Below are 7 crystals of two elements. For each one, the table shows the mean nearest-neighbour distance, Drude plasma energy and c-axis product of resistivity and mean free path that come out of our PBE calculations in VASP.

```
crystal  structure  mean nearest-neighbour distance (Å)  Drude plasma energy (eV)  c-axis product of resistivity and mean free path (×10⁻¹⁶ Ω m²)
VNi3        I4/mmm                                 2.50                       3.7                                                           12.31
Al5Co       P4/mmm                                 2.64                       6.6                                                           11.65
Al3Os2      I4/mmm                                 2.58                       4.3                                                           40.17
CoPd        P4/mmm                                 2.66                       6.5                                                            6.50
AgBi2         R-3m                                 3.10                       7.8                                                           13.04
CoCu          P3m1                                 2.47                       6.3                                                           12.06
V2N         rutile                                 1.96                       4.1                                                            8.57
```

Of all these crystals, V2N shows the smallest mean nearest-neighbour distance at 1.96 Å, while AgBi2 reaches 3.10 Å, the largest mean nearest-neighbour distance here. If we compare any two crystals, the one with the higher Drude plasma energy most often has the larger mean nearest-neighbour distance as well. Not every pair follows it. Al5Co has a Drude plasma energy of 6.6 eV and CoPd one of 6.5 eV, but the mean nearest-neighbour distance of Al5Co is 2.64 Å, which is smaller than the 2.66 Å of CoPd.